### Magnesium vacancies in crystals that contain oxygen: outward shift of the neighbours, defect formation energy and maximum shift of a host atom

This covers 13 magnesium vacancies in crystals that contain oxygen. For each one the table gives outward shift of the neighbours, defect formation energy and maximum shift of a host atom, calculated with MACE-MPA-0 in MACE.

| crystal | crystal structure | defect | mean outward shift of neighbours (Å) | defect formation energy (eV) | max. shift of a host atom (Å) |
|---|---|---|---|---|---|
| Mg3Zn5O8 | P3m1 | Mg vacancy (site 3 of 3), cell of 47 atoms | 0.28 | 6.893 | 0.61 |
| Mg2Cd3O5 | C2/m | Mg vacancy, cell of 29 atoms | 0.25 | 5.902 | 0.34 |
| MgZnO2 | R-3m | Mg vacancy, −1.6% biaxial strain in the (0001) plane, cell of 27 atoms | 0.17 | 6.009 | 0.18 |
| Mg2Ti3O8 | P6_3mc | Mg vacancy (4-fold site), cell of 25 atoms | 0.16 | 7.593 | 0.18 |
| Mg4SnPbO8 | F-43m | Mg vacancy, cell of 27 atoms | 0.15 | 8.477 | 0.22 |
| MgSc2O4 | spinel | Mg vacancy, cell of 27 atoms | 0.15 | 7.989 | 0.15 |
| MgZn4O5 | R-3m | Mg vacancy, cell of 39 atoms | 0.13 | 5.523 | 0.14 |
| Mg3Zn2O5 | R-3m | Mg vacancy (site 1 of 2), cell of 39 atoms | 0.13 | 5.509 | 0.16 |
| MgIn2O4 | spinel | Mg vacancy, cell of 27 atoms | 0.12 | 8.057 | 0.13 |
| Mg3ZnO4 | R-3m | Mg vacancy (site 1 of 2), cell of 31 atoms | 0.12 | 5.995 | 0.15 |
| MgZnSiO4 | Imma | Mg vacancy, cell of 27 atoms | 0.10 | 7.232 | 0.20 |
| Mg2GeO4 | P-3m1 | Mg vacancy (site 2 of 2), cell of 27 atoms | 0.09 | 9.412 | 0.09 |
| Mg2BiSb3O12 | Cmm2 | Mg vacancy (site 1 of 2), cell of 35 atoms | 0.02 | 9.180 | 0.08 |

If you sort by outward shift of the neighbours, the maximum shift of a host atom mostly rises along with it. A larger outward shift of the neighbours tends to mean a larger maximum shift of a host atom. Compare the Mg vacancy in MgSc2O4 with the Mg vacancy in MgZnSiO4. The Mg vacancy in MgSc2O4 has a larger outward shift of the neighbours (0.15 Å against 0.10 Å). Its maximum shift of a host atom, though, is smaller: 0.15 Å against 0.20 Å. The outward shift of the neighbours ranges from 0.02 Å for the Mg vacancy in Mg2BiSb3O12 to 0.28 Å for the Mg vacancy in Mg3Zn5O8. The energies are for neutral defects, with atoms exchanged with the pure elements.